### Calculated volume per atom and Fermi velocity of crystals with the rock-salt structure

This table holds volume per atom and Fermi velocity for 8 crystals with the rock-salt structure. The calculations used LDA as implemented in SIESTA 5.4.2. Unlike the other columns, the mean atomic mass follows directly from the formula.

```
crystal  volume per atom (Å³)  mean Fermi velocity (×10⁵ m/s)  mean atomic mass (u)
HgTe                    25.60                           8.532                164.09
InBi                    29.27                          11.251                161.90
InSb                    27.00                          10.025                118.29
InAs                    22.43                           8.563                 94.87
ZrGe                    19.47                           4.803                 81.93
MgSn                    25.40                           9.944                 71.51
MoN                      9.81                           6.225                 54.98
GaS                     17.31                           9.319                 50.89
```

- The Fermi velocity and the volume per atom mostly go together: a higher Fermi velocity usually means a larger volume per atom.
- Not all crystals follow this. GaS has a higher Fermi velocity than HgTe, 9.319 ×10⁵ m/s against 8.532 ×10⁵ m/s. Its volume per atom, 17.31 Å³, is still smaller than the 25.60 Å³ of HgTe.
- Going down the group gives a steady rise in Fermi velocity: InAs 8.563 ×10⁵ m/s, InSb 10.025 ×10⁵ m/s, InBi 11.251 ×10⁵ m/s.